Results for crystals of space group P4/mbm: formation energy, maximum atomic spin moment and volume per atom

For 18 crystals of space group P4/mbm, the formation energy, maximum atomic spin moment and volume per atom were calculated in VASP with PBE+U, and the table collects the results.

| crystal | formation energy (eV/atom) | max. spin moment of an atom (μB) | volume per atom (Å³) |
|---|---|---|---|
| Cs3NiF5 | -2.602 | 1.78 | 23.72 |
| Eu2Ga10PtOs2 | -0.386 | 6.68 | 18.01 |
| Cs2KCrF7 | -2.941 | 2.00 | 20.35 |
| GdMg2Pt9 | -0.539 | 6.89 | 17.83 |
| Gd2Pd2Sn | -0.871 | 6.94 | 22.94 |
| Eu2Zn2In | -0.287 | 6.76 | 27.64 |
| CsRb2VF7 | -3.134 | 0.98 | 19.52 |
| Gd5Ge2B8 | -0.634 | 6.96 | 14.84 |
| Gd2CdNi2 | -0.381 | 6.96 | 20.63 |
| Cs2KCoF5 | -2.653 | 2.73 | 23.13 |
| Eu2AlAu2 | -0.572 | 6.76 | 26.19 |
| Na3VF7 | -2.976 | 0.98 | 14.02 |
| Gd2CoRh5B2 | -0.521 | 6.91 | 14.51 |
| CsNa2CoF5 | -2.646 | 2.73 | 16.46 |
| RbK2FeF5 | -2.801 | 3.76 | 19.01 |
| CsRb2MnF5 | -2.863 | 4.61 | 21.97 |
| KNa2NiF5 | -2.572 | 1.78 | 14.43 |
| Gd5Si2B8 | -0.611 | 6.97 | 14.63 |

A higher formation energy tended to go with a larger maximum atomic spin moment. Eu2Zn2In and Gd5Si2B8 went against this. Eu2Zn2In had the higher formation energy, -0.287 eV/atom against -0.611 eV/atom, but its maximum atomic spin moment, 6.76 μB, was smaller than the 6.97 μB of Gd5Si2B8. Eu2Ga10PtOs2 and Gd2Pd2Sn likewise departed from the tendency. With -0.386 eV/atom, Eu2Ga10PtOs2 had a higher formation energy than Gd2Pd2Sn, which had -0.871 eV/atom, but the maximum atomic spin moment of Eu2Ga10PtOs2 (6.68 μB) was smaller than that of Gd2Pd2Sn (6.94 μB). Averaged over the 9 crystals that contain fluorine, the maximum atomic spin moment was 2.37 μB, compared with 6.87 μB for the others.